Crystals of space group P-62m: density and mean nearest-neighbour distance

The table below lists the density and mean nearest-neighbour distance of 6 crystals of space group P-62m, all calculated with optB88-vdW in CP2K.

| crystal | density (g/cm³) | mean nearest-neighbour distance (Å) |
|---|---|---|
| AlGa2B3As3N3 | 3.90 | 1.891 |
| V6As5P | 6.43 | 2.456 |
| NiPdAs | 9.19 | 2.467 |
| LiYSi | 3.43 | 2.791 |
| KSe | 2.85 | 2.897 |
| KTe | 3.22 | 3.220 |

There is a general tendency for the mean nearest-neighbour distance to be smaller in crystals whose density is higher. Counterexample: NiPdAs, density 9.19 g/cm³, mean nearest-neighbour distance 2.467 Å, against AlGa2B3As3N3, density 3.90 g/cm³, mean nearest-neighbour distance 1.891 Å. The density is higher for NiPdAs, the mean nearest-neighbour distance larger. On average, the density is 6.51 g/cm³ for the 3 crystals that contain arsenic, and 3.17 g/cm³ for the others.